Crystals of space group I4/mmm that contain silicon compared by volume per atom, elastic constant C33, transverse speed of sound and shear modulus

The table lists volume per atom, elastic constant C33, transverse speed of sound and shear modulus for 13 crystals of space group I4/mmm that contain silicon. All values were calculated with PBEsol in Quantum ESPRESSO.

<table>
<tr><th>crystal</th><th>volume per atom (Å³)</th><th>C33 (GPa)</th><th>transverse speed of sound (km/s)</th><th>shear modulus (GPa)</th></tr>
<tr><td>BaMg2Si2</td><td>23.24</td><td>81.45</td><td>3.436</td><td>41</td></tr>
<tr><td>SrCd2Si2</td><td>21.89</td><td>92.07</td><td>2.245</td><td>28</td></tr>
<tr><td>BaZn2Si2</td><td>19.74</td><td>126.12</td><td>3.095</td><td>52</td></tr>
<tr><td>SrAg2Si2</td><td>19.54</td><td>153.61</td><td>2.831</td><td>49</td></tr>
<tr><td>LaCo2Si2</td><td>15.56</td><td>157.43</td><td>3.518</td><td>83</td></tr>
<tr><td>SrCu2Si2</td><td>16.79</td><td>169.83</td><td>3.396</td><td>62</td></tr>
<tr><td>LaRu2Si2</td><td>17.36</td><td>181.30</td><td>3.210</td><td>78</td></tr>
<tr><td>LaIr2Si2</td><td>17.23</td><td>225.35</td><td>3.100</td><td>107</td></tr>
<tr><td>YRu2Si2</td><td>16.24</td><td>242.61</td><td>3.429</td><td>83</td></tr>
<tr><td>ZrPd2Si2</td><td>15.56</td><td>284.48</td><td>2.805</td><td>60</td></tr>
<tr><td>ZrFe2Si2</td><td>13.40</td><td>293.34</td><td>3.847</td><td>95</td></tr>
<tr><td>ZrNi2Si2</td><td>13.40</td><td>296.02</td><td>3.673</td><td>89</td></tr>
<tr><td>WSi2</td><td>13.35</td><td>562.85</td><td>4.489</td><td>201</td></tr>
</table>

At the top of the range is BaMg2Si2, with the largest volume per atom: 23.24 Å³. At the bottom is WSi2, with 13.35 Å³. Volume per atom and elastic constant C33 tend to move in opposite directions. Where the volume per atom is larger, the elastic constant C33 is mostly lower.

LaIr2Si2 goes against this. Its volume per atom is larger than that of LaCo2Si2, 17.23 Å³ against 15.56 Å³. Yet its elastic constant C33 is higher: 225.35 GPa against 157.43 GPa. Of the crystals listed, 3 contain zirconium. On average their volume per atom is 14.12 Å³, against 18.09 Å³ for the rest.